## Effective electron masses for a set of crystals with the cubic perovskite structure that contain oxygen

Below are calculated values of the effective electron masses for 14 crystals with the cubic perovskite structure that contain oxygen. The method is PBEsol, and the program is FLEUR MaX-R8.1. The geometry of each crystal was relaxed beforehand, using PBE. The column with the mean atomic mass is not a computed result. It is derived from the formula.

```
crystal	electron mass (mₑ)	mean atomic mass (u)
HfPbO3	0.27	86.74
TiGeO3	0.28	33.70
LaAlO3	0.56	42.78
YAlO3	0.46	32.78
CaSnO3	0.20	41.36
SnPbO3	0.22	74.78
SrZrO3	0.50	45.37
BaZrO3	0.50	55.31
SrSnO3	0.17	50.87
PbZrO3	0.27	69.28
KTaO3	0.40	53.61
BaTiO3	0.59	46.64
CaHfO3	0.50	53.31
SrHfO3	0.47	62.82
```

In this table, the effective electron mass and the mean atomic mass show no clear relation. The effective electron mass of BaTiO3 is 0.59 mₑ, the largest in the table. The effective electron mass of SrSnO3 is 0.17 mₑ, the smallest.